### Calculated elastic constant C11, shear modulus, density and elastic constant C12 of crystals that contain titanium

Below are 14 crystals that contain titanium with their elastic constant C11, shear modulus, density and elastic constant C12. The values come from MACE-MPA-0 calculations run in MACE.

```
crystal,structure,C11 (GPa),shear modulus (GPa),density (g/cm³),C12 (GPa)
Mg7Ti,Fm-3m,51,17.9,2.064,38
Li2TiAl,Heusler,93,52.1,2.518,33
Ti4Al6Co7,Im-3m,205,55.9,5.560,132
Ti3AlCo4,Im-3m,216,60.8,6.629,139
Ti7NbC4,R3m,253,57.2,4.902,106
Sr2TiPbO6,Fm-3m,253,68.9,6.292,82
ScTiO3,R3c,274,63.9,4.164,148
Sr3Ti2RuO9,P-3m1,274,81.4,5.390,111
TiFeTe,half-Heusler,283,58.2,7.832,138
Ti2Co7Mo4,R3m,314,78.8,8.945,152
TiMoSiC,P6_3mc,331,95.6,5.977,116
MgTiAl2O6,P4/mmm,354,114.0,3.861,103
Ti2CO,R-3m,391,117.7,5.079,129
TiTa4NbC2N4,P3m1,547,97.7,11.979,236
```

There is a broad trend in the table. A higher elastic constant C12 tends to go with a higher density, though not in every case. Compare ScTiO3 with Sr2TiPbO6. With 148 GPa against 82 GPa, ScTiO3 has the higher elastic constant C12. Its density, however, is lower, at 4.164 g/cm³ against 6.292 g/cm³. At one end of the density column stands TiTa4NbC2N4 with 11.979 g/cm³. At the other end stands Mg7Ti with 2.064 g/cm³.